Results for crystals that contain nitrogen: density of states near the Fermi level and Fermi velocity

For 10 crystals that contain nitrogen, the density of states near the Fermi level and Fermi velocity were calculated with rev-vdW-DF2 using CP2K. The results are given in the table below. Prior to these calculations, the structures were relaxed with r2SCAN. The values of mean atomic mass were taken from the formulas and were not part of the computed results.

```
crystal          DOS within 0.2 eV of the Fermi level (states/eV per atom)  mean Fermi velocity (×10⁵ m/s)  mean atomic mass (u)
ZrHfCN (R3m)                                                         0.243                            8.51                 73.93
ZrTiCN (R3m)                                                         0.311                            6.50                 41.28
ZrNbCN (R3m)                                                         0.335                            6.59                 52.54
TaWN2 (P-6m2)                                                        0.429                            5.34                 98.20
Zr2AsN (P4/mmm)                                                      0.432                            7.48                 67.84
HfVCN (R3m)                                                          0.453                            3.95                 63.86
ZrVCN (R3m)                                                          0.455                            3.95                 42.05
TaNbCN (P3m1)                                                        0.510                            3.79                 74.97
WMoN2 (P-6m2)                                                        0.535                            6.18                 76.95
Ta2CN (P3m1)                                                         0.571                            3.50                 96.98
```

The highest Fermi velocity in the set belonged to ZrHfCN, at 8.51 ×10⁵ m/s, while Ta2CN had the lowest Fermi velocity, at 3.50 ×10⁵ m/s. A tendency was seen for the Fermi velocity to be lower in crystals with a higher density of states near the Fermi level. Compared with HfVCN, WMoN2 had a higher density of states near the Fermi level (0.535 states/eV per atom against 0.453 states/eV per atom) but a higher Fermi velocity (6.18 ×10⁵ m/s against 3.95 ×10⁵ m/s), contrary to the trend. With 0.429 states/eV per atom and 0.432 states/eV per atom, TaWN2 and Zr2AsN hardly differed in density of states near the Fermi level. Their Fermi velocity, however, was 5.34 ×10⁵ m/s and 7.48 ×10⁵ m/s. Grouping the crystals showed that the 5 that contain zirconium had an average Fermi velocity of 6.61 ×10⁵ m/s, while the remaining ones had an average of 4.55 ×10⁵ m/s.